## Calculated density of states near the Fermi level and work function for films that contain vanadium

This table holds calculated density of states near the Fermi level and work function for 12 films that contain vanadium. The method is r2SCAN, and the program is the unnamed code. The geometries come from an earlier relaxation with PBEsol, not from the method used for the values.

```json
[
  {"crystal": "ZrVP(001)", "crystal structure": "Pnma", "film": "11.7 Å", "DOS within 0.2 eV of the Fermi level (states/eV per atom)": 0.71, "work function (eV)": 3.84},
  {"crystal": "VNiPt(110)", "crystal structure": "Pmmm", "film": "4.3 Å", "DOS within 0.2 eV of the Fermi level (states/eV per atom)": 0.68, "work function (eV)": 4.90},
  {"crystal": "Hf2V2CN3(010)", "crystal structure": "C2/m", "film": "4.6 Å", "DOS within 0.2 eV of the Fermi level (states/eV per atom)": 0.68, "work function (eV)": 3.57},
  {"crystal": "Ta2V3CN4(110)", "crystal structure": "I4/mmm", "film": "4.2 Å", "DOS within 0.2 eV of the Fermi level (states/eV per atom)": 0.66, "work function (eV)": 3.26},
  {"crystal": "ScVSi4(110)", "crystal structure": "F222", "film": "8.3 Å", "DOS within 0.2 eV of the Fermi level (states/eV per atom)": 0.57, "work function (eV)": 3.85},
  {"crystal": "TiVGe4(110)", "crystal structure": "F222", "film": "4.2 Å", "DOS within 0.2 eV of the Fermi level (states/eV per atom)": 0.45, "work function (eV)": 4.52},
  {"crystal": "HfVSe4(001)", "crystal structure": "P2_1/c", "film": "8.9 Å", "DOS within 0.2 eV of the Fermi level (states/eV per atom)": 0.38, "work function (eV)": 5.40},
  {"crystal": "V5S2O8(100)", "crystal structure": "–", "film": "11 Å, S at the surface", "DOS within 0.2 eV of the Fermi level (states/eV per atom)": 0.36, "work function (eV)": 6.12},
  {"crystal": "VReSi4(100)", "crystal structure": "C2/m", "film": "15.3 Å", "DOS within 0.2 eV of the Fermi level (states/eV per atom)": 0.34, "work function (eV)": 4.56},
  {"crystal": "VWO4(100)", "crystal structure": "Cmmm", "film": "6.6 Å", "DOS within 0.2 eV of the Fermi level (states/eV per atom)": 0.34, "work function (eV)": 4.69},
  {"crystal": "ZrVSe4(010)", "crystal structure": "Pc", "film": "19.0 Å", "DOS within 0.2 eV of the Fermi level (states/eV per atom)": 0.33, "work function (eV)": 5.51},
  {"crystal": "Hf2V2SO7(010)", "crystal structure": "–", "film": "13 Å, S at the surface", "DOS within 0.2 eV of the Fermi level (states/eV per atom)": 0.27, "work function (eV)": 5.76}
]
```

Crystals with a higher density of states near the Fermi level mostly have a smaller work function. Compare VNiPt(110) and TiVGe4(110). The density of states near the Fermi level of VNiPt(110) is higher, 0.68 states/eV per atom against 0.45 states/eV per atom, but its work function is larger: 4.90 eV against 4.52 eV.

The density of states near the Fermi level ranges from 0.27 states/eV per atom for Hf2V2SO7(010) up to 0.71 states/eV per atom for ZrVP(001). Mean density of states near the Fermi level: 0.32 states/eV per atom for the 3 crystals that contain oxygen, 0.53 states/eV per atom for all others.